## Calculated distance to the site's neighbours and substitution energy of point defects in crystals that contain titanium

For 8 point defects in crystals that contain titanium, the distance to the site's neighbours and substitution energy were obtained from PET-OMAD-S calculations in UPET and are collected in the following table.

```
crystal	crystal structure	defect	mean distance to neighbours (Å)	substitution energy (eV)
TiTeS	–	P-doped, sheet, cell of 36 atoms	2.3877	1.637
ZrTiCN	R3m	Si-doped, cell of 28 atoms	2.4163	3.132
ZrHf2TiO8	I-42m	La-doped, cell of 48 atoms	2.4322	4.769
Ti2SeS	Imm2	Nb-doped, cell of 32 atoms	2.5425	1.041
ZrTi2PtSi4	Pm	Al-doped, cell of 32 atoms	2.6728	0.147
TiSeS	–	Sb-doped, sheet, cell of 36 atoms	2.8045	2.333
HfTiGa2As2	C2	Nb-doped, cell of 36 atoms	2.8357	0.181
Ti2Al9W	P4/mmm	Sc-doped, cell of 24 atoms	2.8367	-0.421
```

The substitution energy ranges from −0.421 eV for Sc-doped Ti2Al9W to 4.769 eV for La-doped ZrHf2TiO8. Crystals with a higher substitution energy tend to have a smaller distance to the site's neighbours. A deviation is observed for La-doped ZrHf2TiO8 compared with P-doped TiTeS. Its substitution energy is higher (4.769 eV against 1.637 eV), but its distance to the site's neighbours (2.4322 Å) is larger than that of P-doped TiTeS (2.3877 Å). The mean substitution energy amounts to 2.683 eV for the 3 crystals that contain zirconium and to 0.954 eV for the others.

The defects are considered in the neutral state, with energies given for exchange of atoms with the pure elements.